## Surface energy, work function and density of states near the Fermi level of films that contain boron

The entries in the table are the surface energy, work function and density of states near the Fermi level of 11 films that contain boron, computed with LDA in CP2K.

```
crystal         crystal structure    film  surface energy (J/m²)  work function (eV)  DOS within 0.2 eV of the Fermi level (states/eV per atom)
CoB(001)                     Pnma   5.8 Å                   3.79                5.30                                                       0.83
Fe3CoB2(110)                 Fmm2   5.3 Å                   3.37                4.44                                                       0.82
LaCo2B2(100)               I4/mmm   7.1 Å                   2.62                4.24                                                       0.75
Ni2B(100)                  I4/mcm   9.8 Å                   3.41                4.55                                                       0.70
FeB(001)                     Pnma   7.9 Å                   3.54                4.95                                                       0.64
Co2MoB4(100)                 Immm   6.0 Å                   3.60                5.53                                                       0.48
NiB(001)                     Cmcm   5.9 Å                   3.08                5.38                                                       0.31
LaB6(110)                   Pm-3m   8.8 Å                   3.18                5.30                                                       0.29
Ga2BSb2As(100)               Imm2   5.9 Å                   0.68                4.87                                                       0.23
AlBSb2(11-20)                 R3m   6.1 Å                   0.57                4.19                                                       0.22
ZrB12(001)                  Fm-3m  11.1 Å                   4.17                5.53                                                       0.16
```

No clear trend links the work function to the density of states near the Fermi level among the entries listed. The density of states near the Fermi level ranges from 0.16 states/eV per atom for ZrB12(001) to 0.83 states/eV per atom for CoB(001).